### Computed density, formation energy and volume per atom across crystals that contain selenium

Calculations with SIESTA at the revPBE+D3(BJ) level have now been completed for 16 crystals that contain selenium, and the table gives their density, formation energy and volume per atom. The column of mean atomic masses follows from each formula and needs no calculation.

```
crystal         structure  density (g/cm³)  formation energy (eV/atom)  mean atomic mass (u)  volume per atom (Å³)
SrMgTeSe              R3m              4.8                     −1.5424                  79.6                 27.47
CaMgTeSe              R3m              4.5                     −1.5302                  67.7                 25.15
Zn3Se2S             I-4m2              4.9                     −0.6034                  64.4                 21.94
Cd2SeS                 Cm              5.2                     −0.5935                  84.0                 26.76
Ga3InSe4             P3m1              5.1                     −0.5485                  80.0                 25.85
Cd5HgSe3S3             Pm              5.6                     −0.5398                  91.3                 26.88
CdSe          zinc blende              5.5                     −0.5055                  95.7                 28.86
Mg4As2Se            P-6m2              2.9                     −0.4937                  46.6                 26.94
Cd5HgTeSe2S3           Pm              5.7                     −0.4933                  95.4                 27.66
In8Te2Se3S3          P3m1              5.4                     −0.4835                  94.2                 29.01
Cd5HgTe2SeS3           Pm              5.8                     −0.4452                  99.4                 28.47
BiSbTe2Se             R3m              7.2                     −0.2685                 133.0                 30.84
MgHg4Te4Se            R3m              7.0                     −0.2256                 141.6                 33.39
CdHg4Te4Se            R3m              7.4                     −0.1248                 150.4                 33.69
ZnHg4Te4Se            R3m              7.4                     −0.1145                 145.7                 32.62
BeHg4Te4Se            R3m              7.5                     −0.0404                 140.1                 31.22
```

At 33.69 Å³, the volume per atom of CdHg4Te4Se is the largest in the set, while Zn3Se2S comes lowest with 21.94 Å³. Where the mean atomic mass is higher, the volume per atom is usually larger too. For Ga3InSe4 and Mg4As2Se, things go the other way: Ga3InSe4 leads in mean atomic mass with 80.0 u against 46.6 u, but its volume per atom is smaller, at 25.85 Å³ compared with 26.94 Å³. For the rest of the table the mean volume per atom is 26.21 Å³, whereas the 10 crystals that contain tellurium average 29.95 Å³. Whether each of these crystals can actually be made is not shown by such calculations. Some of them exist only on paper.